Calculated maximum shift of a host atom and outward shift of the neighbours of point defects in crystals that contain indium

Using PET-OMat-S as implemented in UPET, the maximum shift of a host atom and outward shift of the neighbours were calculated for 8 point defects in crystals that contain indium. The results are shown below.

| crystal | crystal structure | defect | max. shift of a host atom (Å) | mean outward shift of neighbours (Å) |
|---|---|---|---|---|
| AlInSbP | Pmm2 | Sb-on-Al antisite, cell of 32 atoms | 0.424 | 0.25 |
| GaInAs2 | Cm | In-on-Ga antisite (site 1 of 3), cell of 24 atoms | 0.136 | 0.12 |
| ScGaIn2O6 | R3 | In-on-Ga antisite, cell of 40 atoms | 0.161 | 0.12 |
| GaInN2 | P-4m2 | N vacancy, −0.5% biaxial strain in the (001) plane, cell of 31 atoms | 0.200 | 0.00 |
| AlGaInP3 | P3m1 | P vacancy (next to 3 Al and 1 Ga), cell of 35 atoms | 0.269 | −0.08 |
| AlGa2InO6 | R3 | Al-on-In antisite, cell of 40 atoms | 0.253 | −0.18 |
| AlInBN3 | Cm | Al-on-In antisite (site 2 of 2), cell of 36 atoms | 0.242 | −0.20 |
| In7As6P | R3 | In vacancy (site 1 of 3), cell of 27 atoms | 0.257 | −0.22 |

For this set, the maximum shift of a host atom and the outward shift of the neighbours appear to be unrelated. Of the crystals in the table, the Sb-on-Al antisite in AlInSbP has the largest outward shift of the neighbours, 0.25 Å, and the In vacancy in In7As6P the smallest, −0.22 Å.